Below are 9 crystals of four elements with their effective hole mass and volume per atom. All values are calculated, with optB86b-vdW in VASP.

<table>
<tr><th>crystal</th><th>structure</th><th>hole mass (mₑ)</th><th>volume per atom (Å³)</th></tr>
<tr><td>AlGaSbP</td><td>P222_1</td><td>0.16</td><td>24.8</td></tr>
<tr><td>Y2Sc5InN8</td><td>C222</td><td>0.38</td><td>12.4</td></tr>
<tr><td>TiSiN2O</td><td>Cc</td><td>2.12</td><td>14.1</td></tr>
<tr><td>AlBPN</td><td>P-6m2</td><td>0.23</td><td>15.5</td></tr>
<tr><td>TiPtSe2S2</td><td>Pm</td><td>0.66</td><td>20.3</td></tr>
<tr><td>ZrPtSe2S2</td><td>Pm</td><td>0.58</td><td>21.7</td></tr>
<tr><td>Sn4TeSeS2</td><td>Pm</td><td>0.56</td><td>27.3</td></tr>
<tr><td>GaBPN</td><td>P-6m2</td><td>0.25</td><td>15.7</td></tr>
<tr><td>BeCdSeS</td><td>P3m1</td><td>0.36</td><td>21.0</td></tr>
</table>

The volume per atom and the effective hole mass do not appear to be related in any clear way here. The volume per atom ranges from 12.4 Å³ for Y2Sc5InN8 to 27.3 Å³ for Sn4TeSeS2. Averaged over the 4 crystals that contain nitrogen, the volume per atom is 14.4 Å³. For the rest it is 23.0 Å³.